**Point defects in crystals that contain yttrium and their calculated substitution energy and density of states near the Fermi level**

This table reports calculated substitution energy and density of states near the Fermi level for 9 point defects in crystals that contain yttrium. The calculations used r2SCAN in VASP.

| crystal | crystal structure | defect | substitution energy (eV) | DOS within 0.4 eV of the Fermi level (states/eV per atom) |
|---|---|---|---|---|
| YTi2Ga4 | I4/mmm | Si-doped, cell of 28 atoms | -0.062 | 0.7 |
| YAl2 | cubic Laves | Si-doped, cell of 24 atoms | 0.048 | 0.4 |
| YIr2 | cubic Laves | Pd-doped, cell of 24 atoms | 0.126 | 0.7 |
| YAl2Ge2 | P-3m1 | Si-doped, cell of 30 atoms | 0.156 | 0.3 |
| Y5Si3 | P6_3/mcm | Zr-doped, cell of 32 atoms | 0.325 | 0.6 |
| LaY3Se4 | Pm-3m | Lu-doped, cell of 32 atoms | 0.445 | 0.5 |
| Y5Ir3 | P4/ncc | La-doped, cell of 32 atoms | 0.498 | 0.6 |
| YB6 | Pm-3m | Lu-doped, cell of 56 atoms | 0.827 | 0.1 |
| YMgAg | P-62m | Zr-doped, cell of 27 atoms | 1.010 | 0.8 |

The density of states near the Fermi level of Zr-doped YMgAg, 0.8 states/eV per atom, is the highest density of states near the Fermi level in the set. At the other end lies Lu-doped YB6, with 0.1 states/eV per atom. No clear relation between substitution energy and density of states near the Fermi level is apparent in this table. The defects are neutral, and their energies refer to atoms exchanged with the pure elements.